**Calculated minimum direct gap, effective hole mass and effective electron mass for crystals of space group R3 that contain oxygen**

Take 13 crystals of space group R3 that contain oxygen. Their minimum direct gap, effective hole mass and effective electron mass were worked out with LDA in CP2K 2026.2, and that is what the table shows. Before any of this, the structures had been relaxed with a different method, PBEsol. The mean atomic mass column is different from the others, since it comes straight from the formula rather than from any calculation.

| crystal | minimum direct gap (eV) | mean atomic mass (u) | hole mass (mₑ) | electron mass (mₑ) |
|---|---|---|---|---|
| Al3InO6 | 3.703 | 29.18 | 2.2 | 0.363 |
| YScBi2O6 | 2.576 | 64.78 | 0.7 | 0.959 |
| ZrTiZn2O6 | 2.740 | 36.58 | 1.5 | 0.930 |
| MgCdGeSnO6 | 1.946 | 42.40 | 2.2 | 0.234 |
| Mg2SiGeO6 | 4.675 | 24.53 | 2.1 | 0.392 |
| LaSc2AlO6 | 4.205 | 35.18 | 2.0 | 1.069 |
| Al3GaO6 | 4.772 | 24.67 | 1.7 | 0.382 |
| AlGaBi2O6 | 2.969 | 61.07 | 1.6 | 0.489 |
| MgCdSn2O6 | 1.671 | 47.01 | 2.1 | 0.213 |
| Sc2AlBiO6 | 2.488 | 42.19 | 3.3 | 0.905 |
| AlGa3O6 | 3.388 | 33.21 | 1.4 | 0.275 |
| YScIn2O6 | 2.845 | 45.95 | 1.5 | 0.327 |
| Ga2InBiO6 | 2.432 | 55.92 | 1.7 | 0.430 |

If you try to line up the effective electron masses against the effective hole masses, no clear pattern comes out for these crystals. LaSc2AlO6 comes out with the largest effective electron mass in the table, 1.069 mₑ, while MgCdSn2O6 has the smallest, 0.213 mₑ.